Computed lattice parameter a and c-axis lattice thermal conductivity at 300 K of selected crystals of space group P-3m1

Below are the lattice parameter a and c-axis lattice thermal conductivity at 300 K of 9 crystals of space group P-3m1. All values were calculated with PBEsol in Quantum ESPRESSO 7.5.

| crystal | a (Å) | c-axis lattice thermal conductivity at 300 K (W/(m K)) |
|---|---|---|
| MgBe2N2 | 2.94 | 27.4 |
| MgCd2O3 | 3.20 | 5.1 |
| Li2SnN2 | 3.26 | 6.0 |
| MgAl2C2 | 3.37 | 14.3 |
| CaZn2N2 | 3.42 | 8.1 |
| Hf2SN2 | 3.57 | 8.1 |
| CaZn2P2 | 3.98 | 4.9 |
| CaZn2As2 | 4.12 | 3.1 |
| CaCd2As2 | 4.38 | 2.0 |

As a tendency, the lattice parameter a decreases as the c-axis lattice thermal conductivity at 300 K increases, so crystals with a higher c-axis lattice thermal conductivity at 300 K mostly show a smaller lattice parameter a. An exception is CaZn2N2, whose c-axis lattice thermal conductivity at 300 K of 8.1 W/(m K) is higher than that of MgCd2O3 (5.1 W/(m K)), while its lattice parameter a, 3.42 Å, is larger than that of MgCd2O3, 3.20 Å. Taking the 3 crystals that contain magnesium separately, their mean c-axis lattice thermal conductivity at 300 K is 15.6 W/(m K), compared with 5.4 W/(m K) for the remaining crystals. For CaZn2N2 8.1 W/(m K), CaZn2P2 4.9 W/(m K), CaZn2As2 3.1 W/(m K), one element goes down its group from crystal to crystal, and each step lowers the c-axis lattice thermal conductivity at 300 K.